## The minimum optical phonon frequency, density of states near the Fermi level, bulk modulus and mean nearest-neighbour distance of crystals of three elements as calculated

I used VASP with LDA to calculate the minimum optical phonon frequency, density of states near the Fermi level, bulk modulus and mean nearest-neighbour distance of 12 crystals of three elements. The table collects the results.

```
crystal                    min. optical phonon at Γ (cm⁻¹)  DOS within 0.2 eV of the Fermi level (states/eV per atom)  bulk modulus (GPa)  mean nearest-neighbour distance (Å)
PtMoSi (half-Heusler)                                  225                                                       1.21              215.31                                 2.53
Zn2PdRu (Pmm2)                                          76                                                       0.71              201.63                                 2.59
Co2NiGe2 (P3m1)                                         98                                                       0.82              206.39                                 2.31
WMoSi4 (Cmmm)                                          179                                                       0.08              238.91                                 2.58
InAg6Sn (P4/mmm)                                        62                                                       0.30              115.90                                 2.88
Ta2WN3 (R32)                                           178                                                       0.34              394.88                                 2.19
AuSiAs (half-Heusler)                                  146                                                       0.29              114.49                                 2.65
WMoSi4 (C2/m)                                          164                                                       0.08              231.19                                 2.58
TiBiO3 (cubic perovskite)                              -77                                                       0.47              207.40                                 2.11
TaPbO3 (cubic perovskite)                               49                                                       0.40              222.00                                 2.17
Ni2AuSn (Heusler)                                      140                                                       0.50              189.94                                 2.62
NbWO4 (Cmmm)                                           126                                                       0.46              296.10                                 1.98
```

Crystals with a higher bulk modulus mostly have a smaller mean nearest-neighbour distance. One deviation concerns WMoSi4 (Cmmm) and TiBiO3: with 238.91 GPa against 207.40 GPa, WMoSi4 (Cmmm) has the higher bulk modulus, yet its mean nearest-neighbour distance, 2.58 Å, is larger than the 2.11 Å of TiBiO3.

Negative entries in the frequency column are imaginary frequencies written with a minus sign. They show that the structure as listed is not stable.